The table below collects the maximum atomic spin moment and maximum gap near the Fermi level of 18 tin vacancies, all of which were calculated with PBE in VASP.

```
crystal	crystal structure	defect	max. spin moment of an atom (μB)	max. gap near the Fermi level (eV)
Cs2SnI6	Fm-3m	Sn vacancy, cell of 35 atoms	0.359	0.208
SnSe2	–	Sn vacancy, sheet, cell of 35 atoms	0.356	0.393
Na2CoSnO4	C2/m	Sn vacancy, cell of 31 atoms	2.865	0.397
CdSnO3	C2/m	Sn vacancy, cell of 29 atoms	0.706	0.496
SnS2	Fd-3m	Sn vacancy, cell of 47 atoms	0.377	0.527
Sn4Se7S	–	Sn vacancy (site 4 of 4), sheet, cell of 35 atoms	0.340	0.542
Si3Sn2C5	Cm	Sn vacancy (site 1 of 2), cell of 29 atoms	0.357	0.585
GeSn3O8	Pmm2	Sn vacancy (site 1 of 6), cell of 23 atoms	0.583	0.647
MgSnP2	I-42d	Sn vacancy, cell of 31 atoms	0.183	0.683
ZnCdSn2O6	R3	Sn vacancy (site 2 of 2), cell of 39 atoms	0.466	0.752
SiGeSnN4	Pm	Sn vacancy (site 1 of 2), cell of 27 atoms	0.653	0.756
SnO2	P4_2/mnm	Sn vacancy, cell of 23 atoms	0.559	0.870
SiSn3O8	C2/m	Sn vacancy (site 1 of 2), cell of 35 atoms	0.547	0.877
CdSnCl6	–	Sn vacancy, sheet, cell of 31 atoms	0.258	1.084
MgZnSn2O6	R3	Sn vacancy (site 1 of 2), cell of 39 atoms	0.476	1.562
SnSiO4	P-42_1m	Sn vacancy, cell of 23 atoms	0.452	1.663
HfSiGe2Sn4O16	Fmmm	Sn vacancy (site 1 of 2), cell of 23 atoms	0.397	1.753
HfSi2SnO8	I-4m2	Sn vacancy, cell of 47 atoms	0.297	2.564
```

For the crystals considered here, knowing the maximum atomic spin moment says little about the maximum gap near the Fermi level, as no consistent relation between them can be seen. The largest maximum gap near the Fermi level in the table is found for the Sn vacancy in HfSi2SnO8, namely 2.564 eV, and the smallest for the Sn vacancy in Cs2SnI6, namely 0.208 eV. For the 6 crystals that contain silicon, the maximum gap near the Fermi level averages 1.366 eV, whereas for the remaining crystals it averages 0.680 eV.